**Crystals that contain germanium, density and density of states near the Fermi level**

Calculated with PBEsol in the unnamed plane-wave code, the density and density of states near the Fermi level of 18 crystals that contain germanium are listed here. Whether every crystal here can actually be made is not shown by calculations of this kind. Some exist only on paper.

```
crystal,structure,density (g/cm³),DOS within 0.2 eV of the Fermi level (states/eV per atom)
Ti3MoGe2,P-3m1,7.097,0.74
Ti3VSi2Ge2,Pmmm,5.675,0.67
Ti3TaSi2Ge2,Pmmm,7.190,0.61
Ti3NbSi2Ge2,Pmmm,5.984,0.61
Ti3WSi2Ge2,Pmmm,7.402,0.57
Ti6SiGe2,P-62m,5.416,0.55
YPd2Ge2,I4/mmm,8.335,0.52
GeSn3,I-42d,7.180,0.51
CoGe2,fluorite,7.768,0.45
TaGe2,P6_222,11.417,0.37
NiPdGe2,P2_1/m,8.886,0.33
Ni6SiGe2,P-62m,8.585,0.32
Pt6SiGe2,P-62m,16.645,0.22
Si4GeC3,P-43m,3.643,0.14
SiGe2Pb3,P3m1,7.106,0.14
WMoSi2Ge2,Amm2,9.457,0.14
Si2Ge3C,P3m1,4.349,0.10
SiGe2Sn3,P3m1,5.229,0.03
```

Knowing the density of a crystal here says little about its density of states near the Fermi level. The density is highest for Pt6SiGe2 and lowest for Si4GeC3.